Computed longitudinal speed of sound, Young's modulus and band gap for crystals that contain lead

What we had here were 9 crystals that contain lead, and for each of them we calculated the longitudinal speed of sound, Young's modulus and band gap with PBEsol, using Quantum ESPRESSO.

```
crystal    structure  longitudinal speed of sound (km/s)  Young's modulus (GPa)  band gap (eV)
SrTi2PbO6      Fm-3m                                 7.0                    271           1.95
Co3PbN         Pm-3m                                 4.8                    192           0.00
Mg3PbS4        Pm-3m                                 5.5                    107           0.00
Mg3PbSe4       Pm-3m                                 4.5                     91           0.00
Pb4TeS3        Pm-3m                                 3.5                     77           0.00
SiGe2Pb        P-4m2                                 4.0                     76           0.00
Pb4Te3S        Pm-3m                                 3.2                     70           0.00
SrPbSe2       P4/mmm                                 3.6                     68           0.74
CaPb          P4/mmm                                 3.0                     51           0.00
```

There was a rough trend: a higher Young's modulus tended to come with a higher longitudinal speed of sound. An exception we marked was Co3PbN. Its Young's modulus of 192 GPa was higher than the 107 GPa of Mg3PbS4, but its longitudinal speed of sound of 4.8 km/s came out lower than the 5.5 km/s of Mg3PbS4. Of all the crystals, SrTi2PbO6 had the highest Young's modulus, 271 GPa, and CaPb had the lowest Young's modulus, 51 GPa.